The table below gives the transverse speed of sound and Poisson's ratio of 14 crystals that contain selenium, calculated with PBEsol in the unnamed plane-wave code.

```
crystal	structure	transverse speed of sound (km/s)	Poisson's ratio
Ga3CuP2Se2	P-4m2	2.838	0.2824
AlWSe4	C2/m	2.330	0.2514
LiGaSeS	I2_12_12_1	2.308	0.3005
Zn5Te2Se3	R3m	2.184	0.3011
Na2Al2SeS3	C2	2.123	0.3527
In2Cu2Se3S	C2	2.056	0.3400
CdCu2SiTe3Se	Cm	2.004	0.3241
In4GeSb2Se	I-42m	1.892	0.3037
Ba2AlOsSe6	Fm-3m	1.854	0.3500
Mg2Cd3Se5	I-4m2	1.785	0.3624
BaLiAgGeSe4	I-4	1.770	0.3156
NaLiAl2Se4	C222_1	1.634	0.3522
Cd6Te3Se2S	P31m	1.582	0.3612
SnSe2	Pbca	0.787	0.4466
```

The transverse speed of sound ranges from 0.787 km/s for SnSe2 to 2.838 km/s for Ga3CuP2Se2. There is a general tendency for the transverse speed of sound to be lower where the Poisson's ratio is higher. For Na2Al2SeS3 and BaLiAgGeSe4 the tendency is reversed. The Poisson's ratio is 0.3527 for Na2Al2SeS3 and 0.3156 for BaLiAgGeSe4, while the transverse speed of sound is 2.123 km/s and 1.770 km/s, so that the transverse speed of sound of Na2Al2SeS3 is higher despite its higher Poisson's ratio.